The Debye temperature and volume per atom of 11 crystals that contain strontium were obtained from MACE-MPA-0 calculations run in MACE 0.3.16, and the results are tabulated here.

```
crystal              elastic Debye temperature (K)  volume per atom (Å³)
SrCa2Te3 (C2/c)                                229                  34.5
SrPd3Pt2 (Cmmm)                                259                  19.1
SrCaAu4O8 (I-4)                                292                  14.1
SrCaMg4 (P6_3mc)                               304                  29.8
Sr2SnPbO6 (Fm-3m)                              329                  14.8
Ba3SrCu4O8 (Cm)                                334                  16.5
SrPtTeO6 (P312)                                345                  14.8
NaSr6LiIr2O12 (R32)                            377                  14.3
SrCaC2O6 (R-3)                                 418                  13.7
BaSr2Sn3O9 (Cmmm)                              496                  14.1
SrLi8MgB4O12 (P2/m)                            568                  10.2
```

In most cases, a higher Debye temperature went with a smaller volume per atom. Ba3SrCu4O8 and SrCaAu4O8 went against this. With a Debye temperature of 334 K, Ba3SrCu4O8 exceeded SrCaAu4O8, at 292 K, yet the volume per atom of Ba3SrCu4O8 was 16.5 Å³ and thus larger than the 14.1 Å³ of SrCaAu4O8.